Calculations with PET-OMat-S in UPET 0.3.1 were carried out for 8 crystals that contain iron. The table gives the resulting longitudinal speed of sound, Young's modulus, Poisson's ratio and volume per atom.

| crystal | structure | longitudinal speed of sound (km/s) | Young's modulus (GPa) | Poisson's ratio | volume per atom (Å³) |
|---|---|---|---|---|---|
| FeAuB8 | C2/m | 7.0 | 263 | 0.26 | 8.411 |
| MnFe3 | P2/m | 5.8 | 209 | 0.30 | 11.190 |
| MnFe3 | Fm-3m | 5.8 | 203 | 0.31 | 11.213 |
| Fe3Co3Pb2C2 | P-4m2 | 4.4 | 164 | 0.28 | 11.889 |
| FeNiCu5Pt | Amm2 | 4.7 | 150 | 0.34 | 12.307 |
| Mn4Fe3CoPt4 | Pmm2 | 4.6 | 219 | 0.26 | 13.330 |
| Ba2TaFeO6 | P4/mmm | 6.0 | 226 | 0.24 | 13.884 |
| Fe2Pd3Pt3 | P-4m2 | 4.3 | 190 | 0.32 | 14.778 |

No crystal in the table exceeds the Poisson's ratio of FeNiCu5Pt, which is 0.34, and none falls below that of Ba2TaFeO6, which is 0.24. Crystals with a higher Young's modulus tend to have a lower Poisson's ratio, although the relation is not strict. One departure from the trend concerns MnFe3 (Fm-3m) and Fe3Co3Pb2C2. With a Young's modulus of 203 GPa, MnFe3 (Fm-3m) lies above Fe3Co3Pb2C2 at 164 GPa, but its Poisson's ratio, 0.31, is higher than that of Fe3Co3Pb2C2, 0.28.

It should be borne in mind that these calculations do not show whether every crystal listed can be made. Some are known only as hypothetical structures.